Crystals of two elements and their density, volume per atom, density of states near the Fermi level and Fermi velocity

For 6 crystals of two elements, the density, volume per atom, density of states near the Fermi level and Fermi velocity were calculated with HSE06. The program used was the unnamed code. The table below shows the results.

```
crystal,structure,density (g/cm³),volume per atom (Å³),DOS within 0.2 eV of the Fermi level (states/eV per atom),mean Fermi velocity (×10⁵ m/s)
NiN,zinc blende,6.219,9.7,0.64,7.1
MoC,WC type,8.857,10.1,0.15,6.4
Cu3Ag,I4/mmm,9.183,13.5,0.23,13.8
VRu,CsCl type,9.643,13.1,1.19,4.0
AgPt,WC type,15.630,16.1,0.31,11.2
AgPt3,I4/mmm,18.477,15.6,0.91,3.9
```

Crystals with a higher density mostly have a larger volume per atom as well. This is a tendency, not a strict rule. The tendency does not hold for VRu and Cu3Ag. For VRu, the density is 9.643 g/cm³ and the volume per atom is 13.1 Å³. For Cu3Ag, they are 9.183 g/cm³ and 13.5 Å³. So VRu has the higher density but the smaller volume per atom. To find the density, divide the mean atomic mass (in u) by the volume per atom (in Å³), then multiply by 1.6605. The result is in g/cm³. AgPt3 has the highest density, 18.477 g/cm³. NiN has the lowest, 6.219 g/cm³.